Calculations with PBE in the unnamed plane-wave code gave the density of states near the Fermi level, defect formation energy, maximum shift of a host atom and outward shift of the neighbours of 6 aluminium vacancies, which are listed in the table.

```json
[
  {"crystal": "Al6CoIr5", "crystal structure": "Cmmm", "defect": "Al vacancy (next to 6 Al, 1 Co and 7 Ir), cell of 35 atoms", "DOS within 0.4 eV of the Fermi level (states/eV per atom)": 0.208, "defect formation energy (eV)": 2.193, "max. shift of a host atom (Å)": 0.07, "mean outward shift of neighbours (Å)": -0.02},
  {"crystal": "Ti2AlN3", "crystal structure": "C2/m", "defect": "Al vacancy, cell of 35 atoms", "DOS within 0.4 eV of the Fermi level (states/eV per atom)": 0.247, "defect formation energy (eV)": 0.645, "max. shift of a host atom (Å)": 0.17, "mean outward shift of neighbours (Å)": 0.14},
  {"crystal": "AlCu3", "crystal structure": "Fm-3m", "defect": "Al vacancy, cell of 31 atoms", "DOS within 0.4 eV of the Fermi level (states/eV per atom)": 0.281, "defect formation energy (eV)": 1.794, "max. shift of a host atom (Å)": 0.12, "mean outward shift of neighbours (Å)": -0.12},
  {"crystal": "AlCu3Ag3Sn", "crystal structure": "Pm", "defect": "Al vacancy, cell of 31 atoms", "DOS within 0.4 eV of the Fermi level (states/eV per atom)": 0.307, "defect formation energy (eV)": 1.570, "max. shift of a host atom (Å)": 0.15, "mean outward shift of neighbours (Å)": 0.01},
  {"crystal": "Y3Ti3Al2C2", "crystal structure": "P4mm", "defect": "Al vacancy (8-fold site), cell of 29 atoms", "DOS within 0.4 eV of the Fermi level (states/eV per atom)": 0.831, "defect formation energy (eV)": 3.032, "max. shift of a host atom (Å)": 0.24, "mean outward shift of neighbours (Å)": 0.01},
  {"crystal": "AlFe3", "crystal structure": "Fm-3m", "defect": "Al vacancy, cell of 31 atoms", "DOS within 0.4 eV of the Fermi level (states/eV per atom)": 0.863, "defect formation energy (eV)": 2.486, "max. shift of a host atom (Å)": 0.21, "mean outward shift of neighbours (Å)": -0.21}
]
```

At the two ends of the range of maximum shift of a host atom stood the Al vacancy in Y3Ti3Al2C2 with 0.24 Å and the Al vacancy in Al6CoIr5 with 0.07 Å. Where the density of states near the Fermi level was higher, the maximum shift of a host atom was mostly larger too. An example that did not follow was the Al vacancy in AlCu3 against the Al vacancy in Ti2AlN3. The density of states near the Fermi level was 0.281 states/eV per atom for the Al vacancy in AlCu3 and 0.247 states/eV per atom for the Al vacancy in Ti2AlN3, yet the maximum shift of a host atom of the Al vacancy in AlCu3 (0.12 Å) was smaller than that of the Al vacancy in Ti2AlN3 (0.17 Å).